### Band gap, transverse speed of sound and maximum zone-centre phonon frequency without LO shift of crystals that contain phosphorus

Each of the 14 crystals that contain phosphorus in the table has its band gap, transverse speed of sound and maximum zone-centre phonon frequency without LO shift listed, as calculated with PBEsol in VASP.

```
crystal,structure,band gap (eV),transverse speed of sound (km/s),"max. phonon at Γ, no LO shift (cm⁻¹)"
GaBSbP,P3m1,0.564,3.6,668.53
Li2InPTe,P4/mmm,0.000,2.1,445.57
BaCa2AsP,P4mm,1.634,1.7,321.97
Al4SbAs2P,Cm,0.779,3.2,407.00
In4GeP2Te,I-42m,0.000,2.2,295.09
TaNbP2,Pc,0.000,3.7,413.77
AlIn2P2N,P3m1,0.000,2.8,510.42
OsP2,Pnnm,0.782,4.1,538.99
Sr2Au2AsP,P-6m2,0.000,2.2,198.78
Al4Sb2AsP,I-42m,0.584,3.0,377.82
B6Sb5P,P31m,0.686,4.1,697.31
Al4As2PN,Cm,0.154,3.5,593.79
NaSrIn3P4,P-43m,0.339,1.7,362.04
TaNbP2,Imm2,0.000,3.6,399.77
```

A mean transverse speed of sound of 2.2 km/s holds for the 4 crystals that contain indium, compared with 3.3 km/s for the others. Crystals with a higher maximum zone-centre phonon frequency without LO shift mostly have a higher transverse speed of sound as well. An exception appears with Li2InPTe (maximum zone-centre phonon frequency without LO shift 445.57 cm⁻¹, transverse speed of sound 2.1 km/s) and Al4Sb2AsP (maximum zone-centre phonon frequency without LO shift 377.82 cm⁻¹, transverse speed of sound 3.0 km/s): the crystal with the higher maximum zone-centre phonon frequency without LO shift, Li2InPTe, has the lower transverse speed of sound.